**Calculated minimum optical phonon frequency, Debye temperature and formation energy of crystals of space group Imm2 that contain phosphorus**

For 10 crystals of space group Imm2 that contain phosphorus, the table gives minimum optical phonon frequency, Debye temperature and formation energy. The values come from PET-OMAD-S calculations run in UPET. The column of mean atomic mass is taken from the formulas alone.

| crystal | min. optical phonon at Γ (cm⁻¹) | mean atomic mass (u) | elastic Debye temperature (K) | formation energy (eV/atom) |
|---|---|---|---|---|
| TiWAsP | 150.7 | 84 | 448 | -0.716 |
| Al2BAsP2 | 132.8 | 34 | 526 | -0.329 |
| Nb6AsP5 | 118.3 | 66 | 479 | -1.040 |
| Al2InAsP2 | 75.2 | 51 | 360 | -0.404 |
| Ga2InP3 | 70.7 | 58 | 345 | -0.325 |
| Al3Sb2P | 63.2 | 59 | 322 | -0.237 |
| In3AsP2 | 58.4 | 80 | 269 | -0.200 |
| Ga3Sb2P | 55.7 | 81 | 278 | -0.186 |
| In3Sb2P | 38.8 | 103 | 207 | -0.096 |
| Ga5Bi3P2 | 28.2 | 104 | 217 | -0.058 |

Debye temperature ranges from 207 K for In3Sb2P up to 526 K for Al2BAsP2. On the whole, Debye temperature follows minimum optical phonon frequency: where the minimum optical phonon frequency is higher, the Debye temperature tends to be higher. Compare TiWAsP with Al2BAsP2. TiWAsP has the higher minimum optical phonon frequency, 150.7 cm⁻¹ against 132.8 cm⁻¹, and still its Debye temperature of 448 K is lower than the 526 K of Al2BAsP2. The 5 crystals that contain arsenic have a mean Debye temperature of 416 K, the others one of 274 K.